Table of electron affinity, band gap and ionisation energy for films with (100) faces

The table below lists 9 films with (100) faces with their electron affinity, band gap and ionisation energy, all calculated with PBE in GPAW.

<table>
<tr><th>crystal</th><th>crystal structure</th><th>film</th><th>electron affinity (eV)</th><th>band gap (eV)</th><th>ionisation energy (eV)</th></tr>
<tr><td>Al10Ga5Sb6As9(100)</td><td>–</td><td>10 Å, Sb at the surface</td><td>4.28</td><td>0.370</td><td>4.7</td></tr>
<tr><td>ScTaO4(100)</td><td>Cmmm</td><td>10.1 Å</td><td>6.07</td><td>0.249</td><td>6.3</td></tr>
<tr><td>SiGe2(100)</td><td>Pmn2_1</td><td>4.0 Å, H-capped</td><td>2.96</td><td>2.050</td><td>5.0</td></tr>
<tr><td>SiGe(100)</td><td>Pmma</td><td>7.9 Å, H-capped</td><td>3.33</td><td>1.298</td><td>4.6</td></tr>
<tr><td>Tl2Ag2AsCl(100)</td><td>Pmn2_1</td><td>4.6 Å</td><td>3.36</td><td>1.225</td><td>4.6</td></tr>
<tr><td>AlIn4P5(100)</td><td>Imm2</td><td>6.2 Å</td><td>4.59</td><td>0.766</td><td>5.4</td></tr>
<tr><td>Cd3Br4F2(100)</td><td>I4/mmm</td><td>4.1 Å</td><td>4.94</td><td>1.561</td><td>6.5</td></tr>
<tr><td>Si2Ge(100)</td><td>I-4m2</td><td>3.9 Å, H-capped</td><td>2.98</td><td>2.081</td><td>5.1</td></tr>
<tr><td>Ba4In2Te2S5(100)</td><td>P4/mbm</td><td>12.7 Å</td><td>2.84</td><td>2.068</td><td>4.9</td></tr>
</table>

There is a general tendency for the electron affinity to be smaller in crystals whose band gap is larger. Compare Cd3Br4F2(100) with Al10Ga5Sb6As9(100). Although the band gap of Cd3Br4F2(100) (1.561 eV) is larger than that of Al10Ga5Sb6As9(100) (0.370 eV), the electron affinity of Cd3Br4F2(100) (4.94 eV) is larger than that of Al10Ga5Sb6As9(100) (4.28 eV). Averaged over the 3 crystals that contain germanium, the band gap is 1.810 eV, compared with 1.040 eV for the remaining crystals.